# Table of outward shift of the neighbours and maximum shift of a host atom for point defects in crystals that contain manganese

For 14 point defects in crystals that contain manganese, the outward shift of the neighbours and maximum shift of a host atom given here were calculated with PET-OMat-S, using UPET 0.3.1.

| crystal | crystal structure | defect | mean outward shift of neighbours (Å) | max. shift of a host atom (Å) |
|---|---|---|---|---|
| MnNi6O8 | R-3m | Mn-on-Ni antisite (site 2 of 2), cell of 30 atoms | 0.04 | 0.05 |
| MnFe2Ge | R-3m | Ge-on-Mn antisite, cell of 32 atoms | -0.02 | 0.05 |
| Mg3MnO4 | C2/m | Mg-on-Mn antisite, cell of 32 atoms | -0.05 | 0.06 |
| MgMnO2 | P2_1/m | Mn-on-Mg antisite (site 2 of 2), cell of 32 atoms | 0.06 | 0.06 |
| Na2MnZnSb2 | P-4m2 | Na vacancy, cell of 23 atoms | -0.01 | 0.10 |
| MnBiSbTe4 | – | Te vacancy (next to 3 Sb), sheet, cell of 27 atoms | -0.08 | 0.10 |
| MnNiSb | half-Heusler | Ni vacancy, cell of 23 atoms | -0.07 | 0.10 |
| Li2MgMn3O8 | R-3m | Mn-on-Li antisite, cell of 28 atoms | 0.03 | 0.11 |
| Sc2MnSe4 | spinel | Sc vacancy, cell of 27 atoms | 0.07 | 0.12 |
| MnInNi2 | Heusler | In-on-Ni antisite, cell of 32 atoms | 0.12 | 0.14 |
| Rb2MnTe2 | Ibam | Rb vacancy, cell of 29 atoms | 0.03 | 0.21 |
| Y2Mn2O7 | Fd-3m | Mn vacancy, cell of 43 atoms | 0.18 | 0.22 |
| MnBi2Te4 | – | Te vacancy (next to 3 Mn), sheet, cell of 27 atoms | 0.23 | 0.38 |
| Ba2MnO3 | C2/c | Ba vacancy (site 1 of 2), cell of 23 atoms | 0.26 | 0.60 |

The outward shift of the neighbours is largest for the Ba vacancy in Ba2MnO3 and smallest for the Te vacancy in MnBiSbTe4, with values of 0.26 Å and -0.08 Å. Where the outward shift of the neighbours is larger, the maximum shift of a host atom is mostly larger as well. The Mn-on-Ni antisite in MnNi6O8 goes against this trend. Its outward shift of the neighbours is larger than that of the Te vacancy in MnBiSbTe4, 0.04 Å against -0.08 Å. Yet its maximum shift of a host atom is smaller, 0.05 Å against 0.10 Å. The tendency is broken again by the Mn-on-Mg antisite in MgMnO2 and the Na vacancy in Na2MnZnSb2. With 0.06 Å, the outward shift of the neighbours of the Mn-on-Mg antisite in MgMnO2 is larger than the -0.01 Å of the Na vacancy in Na2MnZnSb2, whereas its maximum shift of a host atom is smaller, at 0.06 Å compared with 0.10 Å. Among the 3 crystals that contain antimony, the outward shift of the neighbours averages -0.05 Å, while the others average 0.09 Å.